Using UPET with PET-OMat-S, we computed the Debye temperature, density and elastic constant C33 of 11 crystals that contain nickel. The results are listed in the table.

```
crystal   structure  elastic Debye temperature (K)  density (g/cm³)  C33 (GPa)
TiNi6Si4      P-6m2                            484             6.45      249.7
NbNiWSi6       I4mm                            477             6.80      436.9
Ni2PtSi4       R-3m                            396             7.25      349.8
Al5Ni4Pt     P4/mmm                            413             7.47      202.3
FeCo4Ni4     I4/mmm                            467             8.92      237.9
CoNi2Cu       I-4m2                            437             9.03      240.7
ThNi5        P6/mmm                            355            10.44      274.7
NiCuRu4       P-3m1                            445            11.02      396.4
Ni2PdPt         R3m                            346            13.01      320.8
Ta2Ni        I4/mcm                            292            14.90      325.2
CoNi3Pt4       P4mm                            315            15.74      264.3
```

At the top end, the density of CoNi3Pt4 was 15.74 g/cm³. At the bottom end was TiNi6Si4, with a density of 6.45 g/cm³. I found that a higher Debye temperature usually went together with a lower density.

An exception to this was NiCuRu4: its Debye temperature (445 K) was higher than that of Ni2PtSi4 (396 K), but its density (11.02 g/cm³) was higher than that of Ni2PtSi4 (7.25 g/cm³). The 3 crystals that contain silicon had a mean density of 6.83 g/cm³, while the mean for the remaining crystals was 11.32 g/cm³.